Results for films with (111) faces: surface energy and mean nearest-neighbour distance

The table below lists the surface energy and mean nearest-neighbour distance of 6 films with (111) faces, which I calculated with r2SCAN in the unnamed code.

```
crystal       crystal structure    film  surface energy (J/m²)  mean nearest-neighbour distance (Å)
Ac3La(111)           Cu3Au type  15.7 Å                  0.626                                 3.80
Al(111)                     fcc  16.3 Å                  0.968                                 2.82
InPt3(111)           Cu3Au type   4.6 Å                  1.490                                 2.76
VPt3(111)            Cu3Au type  13.6 Å                  1.923                                 2.69
W(111)                      bcc   4.6 Å                  3.771                                 2.49
Sc6In2O(111)              Fm-3m  20.5 Å                  1.304                                 2.43
```

If I compare two crystals from the table, the one with the higher surface energy more often than not has the smaller mean nearest-neighbour distance. Compare VPt3(111) and Sc6In2O(111). The surface energy is 1.923 J/m² for VPt3(111) and 1.304 J/m² for Sc6In2O(111), the mean nearest-neighbour distance 2.69 Å and 2.43 Å. Here the crystal with the higher surface energy has the larger mean nearest-neighbour distance, contrary to the trend. I find the highest surface energy for W(111), at 3.771 J/m², and the lowest for Ac3La(111), at 0.626 J/m².